Worked example with crystals that contain fluorine: band gap and formation energy

In this example, GPAW and PBE+D3(BJ) were used to calculate the band gap and formation energy for 8 crystals that contain fluorine, and the results are collected in the table below. Unlike the other columns, the mean atomic mass comes from the formula alone, not from the calculations.

```
crystal   structure  mean atomic mass (u)  band gap (eV)  formation energy (eV/atom)
TaBiF8         Cmmm                  54.2          3.055                      −2.731
AlCuF4         Cmmm                  27.8          0.577                      −2.489
MgPbF6       P4/mmm                  43.2          0.000                      −2.300
ScCuI2F2       P4mm                  66.7          0.200                      −2.039
AuBiF4         Cmmm                  80.3          0.564                      −1.530
SnBiF          P3m1                 115.6          0.000                      −0.817
MoAsF         P-6m2                  63.3          0.000                      −0.562
WMoP2F2       P-6m2                  63.3          0.000                      −0.425
```

Next, compare band gap and formation energy. In this table, a larger band gap usually goes along with a lower formation energy. Exceptions do occur, such as AuBiF4 compared with MgPbF6. With 0.564 eV against 0.000 eV, AuBiF4 has the larger band gap, but its formation energy (−1.530 eV/atom) is higher than that of MgPbF6 (−2.300 eV/atom). The 3 crystals that contain bismuth have a mean band gap of 1.206 eV. For the others, the mean is 0.155 eV.